## Electron affinity and minimum direct gap of films with (110) faces

Here 7 films with (110) faces appear with their electron affinity and minimum direct gap, each computed with optB86b-vdW using VASP. Before these calculations, PBEsol relaxes the crystal structures.

| crystal | crystal structure | film | electron affinity (eV) | minimum direct gap (eV) |
|---|---|---|---|---|
| GeSe2(110) | I-42d | 6.1 Å | 4.4 | 1.45 |
| AlSb(110) | zinc blende | 4.4 Å | 3.9 | 1.58 |
| InP(110) | zinc blende | 12.5 Å | 4.2 | 1.06 |
| BaTiS4(110) | C2/c | 12.7 Å | 3.6 | 1.34 |
| LiAsSe2(110) | C2/m | 16.3 Å | 4.9 | 0.28 |
| InCuTe2(110) | I-42d | 8.7 Å | 4.1 | 0.77 |
| GaN(110) | zinc blende | 11.1 Å | 4.4 | 1.58 |

Sorting by the electron affinity leaves the minimum direct gap without any clear pattern.